A comparison of films with (100) faces by mean nearest-neighbour distance and surface energy

My calculations with PET-OMat-S in UPET 0.3.1 gave the mean nearest-neighbour distance and surface energy of the 18 films with (100) faces shown in the table.

| crystal | crystal structure | film | mean nearest-neighbour distance (Å) | surface energy (J/m²) |
|---|---|---|---|---|
| YSc4N5(100) | C2/m | 9.4 Å | 2.11 | 2.7 |
| ScTaB2(100) | Pmn2_1 | 6.3 Å | 2.05 | 2.6 |
| HfCo2Si2(100) | I4/mmm | 5.5 Å | 2.34 | 2.4 |
| TiNbSi2(100) | Immm | 7.2 Å | 2.58 | 1.8 |
| AlCu3Pt4(100) | I4/mmm | 9.9 Å | 2.60 | 1.7 |
| TiTaSi2Ge2(100) | C2 | 4.3 Å | 2.57 | 1.4 |
| CeIr2P2(100) | P4/nmm | 8.2 Å | 2.49 | 1.1 |
| LaFeGe3(100) | I4mm | 8.6 Å | 2.51 | 1.0 |
| CoAuGe2(100) | Pmn2_1 | 5.5 Å | 2.38 | 0.9 |
| ScInN2(100) | C2/m | 20.4 Å | 2.26 | 0.8 |
| InCd2CuS4(100) | I-42m | 11.3 Å | 2.41 | 0.8 |
| ZrTiO4(100) | I-4m2 | 9.7 Å | 1.94 | 0.7 |
| BaNiS2(100) | P4/nmm | 10.8 Å | 2.48 | 0.6 |
| In3AsP2(100) | I-4m2 | 8.5 Å | 2.58 | 0.5 |
| NbMnO4(100) | I-4m2 | 5.9 Å | 1.91 | 0.5 |
| Al2InSb3(100) | Imm2 | 6.7 Å | 2.72 | 0.5 |
| PbSbClO2(100) | Cmcm | 5.7 Å | 2.26 | 0.4 |
| Nb2S5(100) | C2 | 7.8 Å | 2.29 | 0.0 |

Of all the crystals in the table, YSc4N5(100) has the highest surface energy (2.7 J/m²) and Nb2S5(100) the lowest (0.0 J/m²). For these crystals, knowing the mean nearest-neighbour distance does not tell me much about the surface energy. If I only take the 3 crystals that contain scandium, the mean surface energy is 2.0 J/m². The other crystals give a mean of 1.0 J/m².